## Lattice parameter c, formation energy and volume per atom of crystals of space group I4/mcm that contain germanium

For 9 crystals of space group I4/mcm that contain germanium, the lattice parameter c, formation energy and volume per atom given here were computed with PBE+U, using VASP. No calculation lies behind the mean atomic mass, which is determined by the composition given in the formula.

```
crystal      mean atomic mass (u)   c (Å)  formation energy (eV/atom)  volume per atom (Å³)
EuFe4Co5Ge4                  68.6  11.778                      -0.150                  13.7
EuCo9Ge4                     69.5  11.876                      -0.202                  13.3
GdCo9Ge4                     69.9  11.800                      -0.253                  13.0
EuNi9Ge4                     69.3  11.810                      -0.352                  13.4
Eu3In4Ge                    123.5  12.507                      -0.374                  30.0
GdNi9Ge4                     69.7  11.740                      -0.387                  13.2
Gd3Hg4Ge                    168.3  12.177                      -0.481                  25.4
PrEu4Si2Ge                  109.7  15.290                      -0.487                  30.0
EuGd4Si2Ge                  113.7  13.974                      -0.597                  26.1
```

The highest formation energy in the set belongs to EuFe4Co5Ge4 (-0.150 eV/atom), and the lowest belongs to EuGd4Si2Ge (-0.597 eV/atom). On the whole, the mean atomic mass runs against the formation energy. Where the formation energy is higher, the mean atomic mass is usually lower. Not every pair follows it, however. For Eu3In4Ge the formation energy is -0.374 eV/atom and for PrEu4Si2Ge it is -0.487 eV/atom, so Eu3In4Ge has the higher formation energy, but its mean atomic mass of 123.5 u is higher than the 109.7 u found for PrEu4Si2Ge. A near match in formation energy (-0.481 eV/atom for Gd3Hg4Ge, -0.487 eV/atom for PrEu4Si2Ge) does not carry over to the mean atomic mass, which is 168.3 u for Gd3Hg4Ge and 109.7 u for PrEu4Si2Ge.